Below are 6 crystals that contain gallium with their volume per atom and density, as calculated using the unnamed code with PBE. Mean atomic mass in the table comes from the chemical formula, not from the calculations.

| crystal | structure | mean atomic mass (u) | volume per atom (Å³) | density (g/cm³) |
|---|---|---|---|---|
| Be4Ga2C | P4mm | 27 | 13.5 | 3.31 |
| GaN | P6/mmm | 42 | 12.2 | 5.70 |
| GaB2As3 | P3m1 | 53 | 16.9 | 5.17 |
| GaIn15O24 | R-3 | 54 | 13.4 | 6.75 |
| CrGa3 | Fm-3m | 65 | 17.3 | 6.28 |
| Ga2SnSe4 | I422 | 82 | 26.4 | 5.16 |

Crystals with a larger volume per atom mostly have a higher mean atomic mass as well, though not in every case. Against the tendency, Be4Ga2C shows a larger volume per atom than GaN (13.5 Å³ vs. 12.2 Å³), while its mean atomic mass is lower (27 u vs. 42 u). Volume per atom ranges from 12.2 Å³ for GaN up to 26.4 Å³ for Ga2SnSe4. With a volume per atom of 13.5 Å³ for Be4Ga2C and 13.4 Å³ for GaIn15O24, the two are close in volume per atom. Their mean atomic masses, 27 u and 54 u, are not.

As a rule, PBE slightly overestimates volumes, so densities come out slightly low.